For 9 crystals of two elements, the table gives the bulk modulus, formation energy and shear modulus as calculated with optB88-vdW in SIESTA.

| crystal | structure | bulk modulus (GPa) | formation energy (eV/atom) | shear modulus (GPa) |
|---|---|---|---|---|
| IrO2 | Pa-3 | 303 | -1.124 | 142.17 |
| ZrN | rock salt | 243 | -2.189 | 144.68 |
| ZrO2 | P4_2/nmc | 174 | -3.799 | 60.19 |
| GaN | zinc blende | 160 | -0.752 | 94.56 |
| ScS | rock salt | 104 | -2.222 | 57.66 |
| NaCu2 | cubic Laves | 68 | 0.043 | 36.93 |
| LaIn | CsCl type | 52 | -0.511 | 19.18 |
| PtSe2 | CdI2 type | 41 | -0.327 | 24.57 |
| CdTe | wurtzite | 39 | -0.381 | 10.43 |

In most cases, a crystal with a higher bulk modulus has a lower formation energy. Compare IrO2 with ZrO2. The bulk modulus of IrO2 is higher (303 GPa against 174 GPa), while its formation energy is higher (-1.124 eV/atom against -3.799 eV/atom). NaCu2 has the highest formation energy in the table, 0.043 eV/atom, and ZrO2 the lowest, -3.799 eV/atom.